Calculated work function, density of states near the Fermi level and surface energy of films that contain copper

We report the calculated work function, density of states near the Fermi level and surface energy of 9 films that contain copper. All values come from LDA runs in VASP.

| crystal | crystal structure | film | work function (eV) | DOS within 0.2 eV of the Fermi level (states/eV per atom) | surface energy (J/m²) |
|---|---|---|---|---|---|
| Cu4Au(10-11) | R-3m | 9.2 Å | 5.100 | 0.297 | 1.47 |
| LiCu2Sn(10-10) | P6_3/mmc | 3.6 Å | 4.585 | 0.407 | 1.60 |
| CuPtSn2(10-10) | P-3m1 | 7.1 Å | 4.473 | 0.443 | 1.12 |
| SrCuAgSi(11-20) | R3m | 6.3 Å | 2.795 | 0.473 | 1.04 |
| CuSe2(001) | Pa-3 | 12.0 Å | 5.171 | 0.555 | 0.35 |
| Cu2IN(100) | I-4m2 | 5.3 Å | 5.414 | 0.593 | 0.56 |
| NiCu3(11-20) | R-3m | 6.2 Å | 4.820 | 0.615 | 2.32 |
| CuS2(001) | Pa-3 | 5.7 Å | 5.514 | 0.808 | 0.43 |
| Ni3CuPt2(001) | P2/m | 12.5 Å | 5.787 | 1.772 | 1.98 |

With 5.787 eV, Ni3CuPt2(001) shows the largest work function. SrCuAgSi(11-20) shows the smallest, with 2.795 eV. Crystals with a larger work function tend to have a higher density of states near the Fermi level as well. Cu4Au(10-11) departs from this trend: its work function of 5.100 eV exceeds the 2.795 eV of SrCuAgSi(11-20), yet its density of states near the Fermi level of 0.297 states/eV per atom is lower than the 0.473 states/eV per atom of SrCuAgSi(11-20).